This table brings together 11 crystals that contain sulfur and their net spin moments per atom. The numbers come from r2SCAN+rVV10 calculations run in VASP. The crystal structures had been relaxed beforehand with rev-vdW-DF2. Unlike the other columns, the mean atomic mass needs no calculation: it comes straight from the formula.

```
crystal    structure  net moment per atom (μB)  mean atomic mass (u)
CrSBr           Pmmn                      1.00                    55
FeS            P-62c                      1.00                    44
CrPS4           C2/m                      0.50                    35
VReSe2S2       P-6m2                      0.23                    77
V2Mo2Se7S       P3m1                      0.16                    73
V2WMoS8        P-6m2                      0.16                    53
ReMoS4         P-6m2                      0.15                    68
CoC2S2N2        C2/m                      0.14                    25
ZrNbVS6         P3m1                      0.12                    47
ZrVSnS6         P3m1                      0.11                    50
In2CuS4       P6_3mc                      0.05                    60
```

For these crystals, the mean atomic mass and the net spin moment per atom appear to vary independently of each other. The 5 crystals that contain vanadium have a mean net spin moment per atom of 0.16 μB. The others average 0.47 μB. A calculation of this kind cannot tell us whether a crystal can be made, and some of the crystals listed here exist only on paper.